The table lists 10 single layers with their band gap and ionisation energy, calculated with r2SCAN in VASP. All structures were taken after a relaxation with PBE.

```
crystal,band gap (eV),ionisation energy (eV)
Sn4TeSeS2,0.86,4.2
Sb2Se3,0.97,5.4
ScSbTe3,0.61,5.4
Bi2Te3,1.25,5.7
BiSb3Te2Se4,1.08,5.8
NbReWS6,1.39,5.9
Sc2Ge2S5,1.24,6.2
CoCl2,1.55,7.0
Zn2CdHgCl8,3.12,7.9
LiInCl4,4.04,8.4
```

The ionisation energy ranges from 4.2 eV for Sn4TeSeS2 to 8.4 eV for LiInCl4. The band gap and the ionisation energy tend to rise together: a larger band gap usually means a higher ionisation energy. The tendency does not hold for Sn4TeSeS2 and ScSbTe3. Although Sn4TeSeS2 has the larger band gap, 0.86 eV compared with 0.61 eV, its ionisation energy of 4.2 eV is lower than the 5.4 eV of ScSbTe3. A mean ionisation energy of 7.8 eV holds for the 3 crystals that contain chlorine, against 5.5 eV for the rest.